Work function, mean nearest-neighbour distance and band gap of films with (010) faces that contain selenium

The following table reports the work function, mean nearest-neighbour distance and band gap of 8 films with (010) faces that contain selenium. All values were computed at the PBEsol level with Quantum ESPRESSO 7.5.

| crystal | crystal structure | film | work function (eV) | mean nearest-neighbour distance (Å) | band gap (eV) |
|---|---|---|---|---|---|
| Hf2V2SeO7(010) | – | 13 Å, Se at the surface | 5.205 | 1.99 | 0.00 |
| Ir3Ru3Se2O10(010) | – | 10 Å, Se at the surface | 5.152 | 1.98 | 0.00 |
| Ir2Se3(010) | Pbcn | 12.6 Å | 5.091 | 2.42 | 0.00 |
| V2CoSe4(010) | C2/m | 5.0 Å | 4.986 | 2.32 | 0.00 |
| PdSe2(010) | Pa-3 | 9.4 Å | 4.816 | 2.45 | 0.00 |
| Pb6Te3Se2S(010) | C2/m | 6.6 Å | 4.433 | 2.98 | 0.00 |
| AuSe(010) | C2/m | 3.7 Å | 4.408 | 2.42 | 0.00 |
| Bi3SbTe4Se2(010) | Cm | 6.4 Å | 4.403 | 2.80 | 0.00 |

The mean nearest-neighbour distance is largest for Pb6Te3Se2S(010) (2.98 Å) and smallest for Ir3Ru3Se2O10(010) (1.98 Å). The data indicate an inverse tendency: where the work function is larger, the mean nearest-neighbour distance is mostly smaller. Not all crystals follow this pattern. The work function is larger for PdSe2(010) (4.816 eV) than for AuSe(010) (4.408 eV), whereas the mean nearest-neighbour distance of PdSe2(010) (2.45 Å) is larger than that of AuSe(010) (2.42 Å).